For 13 crystals of four elements we collect here the volume per atom and effective hole mass, obtained from calculations with PBE in GPAW.

<table>
<tr><th>crystal</th><th>structure</th><th>volume per atom (Å³)</th><th>hole mass (mₑ)</th></tr>
<tr><td>Si2Ge3SnN8</td><td>R-3m</td><td>10.178</td><td>0.7</td></tr>
<tr><td>ZrSi2SnO8</td><td>Immm</td><td>10.388</td><td>1.6</td></tr>
<tr><td>AlInCO</td><td>P6_3mc</td><td>12.629</td><td>0.5</td></tr>
<tr><td>Ba2SrTi3O9</td><td>P3m1</td><td>13.072</td><td>1.4</td></tr>
<tr><td>MgTi2PbO6</td><td>I4mm</td><td>13.726</td><td>0.8</td></tr>
<tr><td>MoGePbO6</td><td>P312</td><td>13.859</td><td>0.6</td></tr>
<tr><td>ZrHfPb2O6</td><td>P4mm</td><td>14.769</td><td>0.6</td></tr>
<tr><td>AlGa5As4P2</td><td>R3</td><td>22.975</td><td>0.1</td></tr>
<tr><td>AlGa3SbP3</td><td>R3m</td><td>23.200</td><td>0.2</td></tr>
<tr><td>Al2Ga2Se3S3</td><td>P1</td><td>24.500</td><td>0.8</td></tr>
<tr><td>NaAgIBr</td><td>R3m</td><td>29.413</td><td>0.9</td></tr>
<tr><td>InTl2SbS4</td><td>P-42c</td><td>29.962</td><td>0.6</td></tr>
<tr><td>CsGaTeS</td><td>Cc</td><td>38.970</td><td>1.6</td></tr>
</table>

No clear connection between the effective hole mass and the volume per atom emerges from these data. The volume per atom is largest for CsGaTeS (38.970 Å³) and smallest for Si2Ge3SnN8 (10.178 Å³).